This page gives calculated maximum shift of a host atom and defect formation energy for 14 point defects in crystals that contain iridium. The calculations were done in UPET 0.3.1 at the PET-OMat-S level.

```
crystal,crystal structure,defect,max. shift of a host atom (Å),defect formation energy (eV)
TiIrO4,I-4m2,"Ti-on-Ir antisite, cell of 30 atoms",0.072,-7.7
In2Ir,antifluorite,"Ir interstitial, cell of 25 atoms",0.085,0.2
Ir,hcp,"Ir interstitial, cell of 37 atoms",1.113,8.9
Al4CoIr2,R-3m,"Ir-on-Al antisite (13-fold site), cell of 28 atoms",0.062,2.1
NiIrSi2,Pmn2_1,"Si vacancy (site 2 of 2), cell of 31 atoms",0.099,2.6
CoIrSi2,P2_1,"Si-on-Co antisite, cell of 32 atoms",0.285,3.5
TiIrSi2,Pmc2_1,"Ti vacancy, cell of 31 atoms",0.210,1.3
IrBiO4,C2/c,"Bi vacancy, cell of 35 atoms",0.227,4.4
NbIr2BiS8,–,"Ir vacancy (site 2 of 2), sheet, cell of 35 atoms",0.625,3.5
Zn11Ir2,I-43m,"Ir vacancy, cell of 25 atoms",0.183,1.7
Co3IrSi4,R3,"Si-on-Co antisite, cell of 32 atoms",0.198,3.6
Zr2PtIr3Si4,P-4m2,"Zr interstitial, cell of 31 atoms",1.061,4.5
CuIr,P4/mmm,"Ir vacancy, cell of 31 atoms",0.070,0.8
IrO2,rutile,"Ir vacancy, cell of 23 atoms",0.134,2.6
```

The highest defect formation energy in the table belongs to the Ir interstitial in Ir (8.9 eV), the lowest defect formation energy to the Ti-on-Ir antisite in TiIrO4 (-7.7 eV). There is a rough trend that the defect formation energy is higher where the maximum shift of a host atom is larger. The Ti vacancy in TiIrSi2 and the Si vacancy in NiIrSi2 go the other way. Although the maximum shift of a host atom of the Ti vacancy in TiIrSi2 (0.210 Å) is larger than that of the Si vacancy in NiIrSi2 (0.099 Å), the defect formation energy of the Ti vacancy in TiIrSi2 (1.3 eV) is lower than that of the Si vacancy in NiIrSi2 (2.6 eV). Looking at the 3 crystals that contain oxygen, their defect formation energy averages -0.2 eV. The other crystals average 3.0 eV. These are neutral defects, with energies given for exchange of atoms with the pure elements.